## Results for crystals of two elements: volume per atom, effective electron mass and density

The table lists the volume per atom, effective electron mass and density of 12 crystals of two elements, which we calculate with rev-vdW-DF2 in VASP. The column for the mean atomic mass follows from each formula and needs no calculation.

```
crystal,structure,volume per atom (Å³),electron mass (mₑ),density (g/cm³),mean atomic mass (u)
SF6,Im-3m,13.668,1.0,2.5,21
MoS3,Pnma,23.871,1.1,3.3,48
HgSe,P3_221,26.464,1.2,8.8,140
ZnCl2,R-3m,21.233,0.4,3.6,45
AlCl3,C2/m,22.101,1.0,2.5,33
Pb3O4,P2_1/c,18.876,1.2,8.6,98
PbO,Pbcm,19.643,0.3,9.4,112
SiS2,P4_2/nmc,20.764,0.4,2.5,31
FeO4,C2/c,13.199,1.9,3.0,24
HfCl4,P2/c,26.711,2.5,4.0,64
GeSe,Cmcm,22.961,0.2,5.5,76
MgO,P4/mmm,16.072,0.4,2.1,20
```

Among the crystals, HfCl4 reaches the largest effective electron mass with 2.5 mₑ, while GeSe shows the smallest effective electron mass with 0.2 mₑ. For these crystals, knowing the volume per atom tells us little about the effective electron mass. HgSe and HfCl4 have nearly the same volume per atom (26.464 Å³ and 26.711 Å³), but clearly different values of the effective electron mass (1.2 mₑ and 2.5 mₑ).